## Formation energy and band gap of crystals of space group P4mm that contain oxygen

Calculated with PBEsol in the unnamed code: formation energy and band gap of 9 crystals of space group P4mm that contain oxygen. The mean atomic mass is not a calculated result. It follows from the formula.

```
crystal    mean atomic mass (u)  formation energy (eV/atom)  band gap (eV)
SrTiO3                    36.70                       −3.26          1.853
MgHfO3                    50.16                       −2.87          2.036
SrTi2PbO6                 48.65                       −2.81          1.887
Sr2ZrTiO6                 41.03                       −3.27          1.986
Mg2MnZnO4                 29.12                       −2.00          0.000
NiSbO3                    45.69                       −0.92          0.000
CrSbO3                    44.35                       −1.46          0.000
PbZrO3                    69.28                       −2.52          2.123
CoSbO3                    45.74                       −1.00          0.000
```

Of the crystals listed, 3 contain antimony. For them the band gap averages 0.000 eV. The remaining crystals average 1.647 eV. Mostly, the band gap is smaller in crystals whose formation energy is higher. PbZrO3 and SrTiO3 go against this. PbZrO3 has the higher formation energy (−2.52 eV/atom against −3.26 eV/atom), yet its band gap is larger: 2.123 eV against 1.853 eV.